## Calculated density of states near the Fermi level and work function of films that contain molybdenum

The following table holds results for 10 films that contain molybdenum, namely their density of states near the Fermi level and work function. These were computed with RPBE in SIESTA 5.4.2. Before these calculations, the structures had been relaxed with a different method, PBE.

| crystal | crystal structure | film | DOS within 0.2 eV of the Fermi level (states/eV per atom) | work function (eV) |
|---|---|---|---|---|
| MoP(11-20) | WC type | 4.9 Å | 0.40 | 4.479 |
| WMoSi4(100) | C2/m | 4.1 Å | 0.76 | 4.486 |
| Co3Mo(10-10) | P6_3/mmc | 13.3 Å | 0.82 | 4.056 |
| Ti2Mo2CN(100) | I-4m2 | 6.4 Å | 0.83 | 3.356 |
| NbMo(110) | CsCl type | 11.4 Å | 0.84 | 3.968 |
| Ta2WMo2(010) | Cm | 9.1 Å | 0.85 | 4.145 |
| TiMoC(11-20) | P3m1 | 6.0 Å | 0.86 | 2.886 |
| CoMo2S4(100) | C2/m | 5.6 Å | 0.91 | 3.250 |
| WMo6(001) | C2/m | 10.4 Å | 0.93 | 3.112 |
| TaWMo(110) | Fmm2 | 3.9 Å | 1.21 | 3.693 |

Of the crystals in the table, WMoSi4(100) has the largest work function, at 4.486 eV, and TiMoC(11-20) has the smallest, at 2.886 eV. In this table, a higher density of states near the Fermi level mostly goes along with a smaller work function. One exception is TaWMo(110) compared with TiMoC(11-20): its density of states near the Fermi level is higher, 1.21 states/eV per atom against 0.86 states/eV per atom, but its work function of 3.693 eV is larger than the 2.886 eV of TiMoC(11-20). Compare Ta2WMo2(010) and TiMoC(11-20): the density of states near the Fermi level is nearly equal (0.85 states/eV per atom and 0.86 states/eV per atom), yet the work function differs clearly (4.145 eV and 2.886 eV).